Table of minimum direct gaps for crystals of four elements

For 9 crystals of four elements, the minimum direct gaps were calculated with RS-DDH using VASP 6.6.1, and the results are given below. The crystal structures were relaxed beforehand with a different method, PBEsol. Values of mean atomic mass follow from each formula and are not outputs of the calculations.

\begin{tabular}{lrr}
\hline
crystal & mean atomic mass (u) & minimum direct gap (eV) \\
\hline
Zn2AlPN4 (I-4) & 30.6 & 5.3 \\
ScZn2PN4 (I-4) & 32.8 & 4.6 \\
Zn2GaPN4 (I-4) & 35.9 & 4.6 \\
Zn2InPN4 (I-4) & 41.6 & 3.3 \\
Li2Ga2TeS3 (C2) & 47.1 & 3.8 \\
Li2Ga2TeSe3 (C2) & 64.7 & 3.1 \\
Zn4CdSe3S2 (I-4m2) & 67.5 & 2.5 \\
Ca2GaAgTe4 (I-42m) & 96.0 & 2.2 \\
GaCd2AgTe4 (I-42m) & 114.1 & 1.1 \\
\hline
\end{tabular}

The minimum direct gap ranges from 1.1 eV for GaCd2AgTe4 to 5.3 eV for Zn2AlPN4. In this table, the minimum direct gap tends to fall as the mean atomic mass rises. Against this tendency, Li2Ga2TeS3 combines a higher mean atomic mass than Zn2InPN4 (47.1 u against 41.6 u) with a minimum direct gap that is larger (3.8 eV against 3.3 eV).